**Densities of states near the Fermi level of crystals of two elements**

For 18 crystals of two elements, the densities of states near the Fermi level were computed at the PBEsol level in CP2K and are listed here. Structure relaxation had been done in advance, with PBE. The mean atomic mass needed no calculation beyond the formula.

```
crystal  structure  DOS within 0.2 eV of the Fermi level (states/eV per atom)  mean atomic mass (u)
Ta2Ag       I4/mcm                                                      0.778                   157
KHg2          Imma                                                      0.519                   147
Re3B          Cmcm                                                      0.564                   142
Ta2Ni       I4/mcm                                                      0.972                   140
Hg2B        rutile                                                      0.341                   137
Ta2Si       I4/mcm                                                      0.558                   130
RhRu3         Cmcm                                                      1.024                   102
YAs      rock salt                                                      0.117                    82
TaO2        rutile                                                      0.416                    71
Ni3Pd         R-3m                                                      2.942                    71
NbCo3     P6_3/mmc                                                      0.999                    67
Ni2B        I4/mcm                                                      0.636                    43
NbO2        rutile                                                      0.511                    42
VSi2        P6_422                                                      0.582                    36
Al7Cu         R-3m                                                      0.373                    32
RuB4          Pnnm                                                      0.240                    29
VO2       I4_1/amd                                                      0.652                    28
Mg2B        rutile                                                      0.350                    20
```

The highest density of states near the Fermi level in the table was found for Ni3Pd, at 2.942 states/eV per atom. The lowest density of states near the Fermi level was that of YAs, at 0.117 states/eV per atom. The density of states near the Fermi level did not follow the mean atomic mass in any clear way here. Taking only the 3 crystals that contain nickel gave a mean density of states near the Fermi level of 1.517 states/eV per atom. The other crystals averaged 0.535 states/eV per atom.